# Overview of maximum zone-centre phonon frequency without LO shift and lattice parameter a in crystals of space group P-4m2 that contain selenium

The table lists the maximum zone-centre phonon frequency without LO shift and lattice parameter a of 8 crystals of space group P-4m2 that contain selenium, calculated with PBEsol in GPAW 26.7.0.

| crystal | max. phonon at Γ, no LO shift (cm⁻¹) | a (Å) |
|---|---|---|
| Mg2SeS | 325.5 | 4.10 |
| HgSnSe2 | 138.9 | 4.48 |
| MgZnSe2 | 304.3 | 4.08 |
| InCuSe2 | 208.0 | 4.10 |
| Hg2TeSe | 149.7 | 4.49 |
| InAuSe2 | 191.4 | 4.25 |
| KInSe2 | 218.4 | 4.19 |
| InAgSe2 | 203.3 | 4.21 |

The lattice parameter a ranges from 4.08 Å for MgZnSe2 to 4.49 Å for Hg2TeSe. Ranked by maximum zone-centre phonon frequency without LO shift, the crystals largely fall in the reverse order in lattice parameter a, but the match is not exact. Compare Mg2SeS and MgZnSe2: the maximum zone-centre phonon frequency without LO shift is 325.5 cm⁻¹ for Mg2SeS and 304.3 cm⁻¹ for MgZnSe2, so Mg2SeS has the higher maximum zone-centre phonon frequency without LO shift. Its lattice parameter a is nevertheless larger, at 4.10 Å against 4.08 Å. Replacing one element by the next heavier one in its group raises the lattice parameter a at every step: InCuSe2 4.10 Å, InAgSe2 4.21 Å, InAuSe2 4.25 Å.